**Calculated gap between filled and empty levels and maximum atomic spin moment for a set of nitrogen-doped crystals that contain oxygen**

Using r2SCAN within VASP, we calculated the gap between filled and empty levels and maximum atomic spin moment of 9 nitrogen-doped crystals that contain oxygen. The results are collected in the table.

| crystal | crystal structure | defect | gap between filled and empty levels (eV) | max. spin moment of an atom (μB) |
|---|---|---|---|---|
| MgZn3O4 | P3m1 | N-doped, cell of 32 atoms | 0.0 | 0.39 |
| PbO2 | Pbcn | N-doped, cell of 24 atoms | 0.0 | 0.70 |
| Ba2TiPbO6 | Fm-3m | N-doped, cell of 30 atoms | 0.0 | 0.61 |
| Nb2Cu3O8 | P-1 | N-doped, cell of 26 atoms | 0.3 | 0.65 |
| ZnWO4 | P2/c | N-doped, cell of 24 atoms | 0.8 | 0.54 |
| SrWO4 | I4_1/a | N-doped, cell of 24 atoms | 1.2 | 0.53 |
| CrBO3 | R-3c | N-doped, cell of 40 atoms | 1.3 | 2.90 |
| YPO4 | I4_1/amd | N-doped, cell of 36 atoms | 1.4 | 0.56 |
| Ga3InO6 | Cm | N-doped, cell of 30 atoms | 2.3 | 0.62 |

A similar maximum atomic spin moment does not imply a similar gap between filled and empty levels, as the case of N-doped Ba2TiPbO6 (0.61 μB, 0.0 eV) and N-doped Ga3InO6 (0.62 μB, 2.3 eV) shows. The maximum atomic spin moment and the gap between filled and empty levels do not appear to be correlated in any systematic way for these crystals.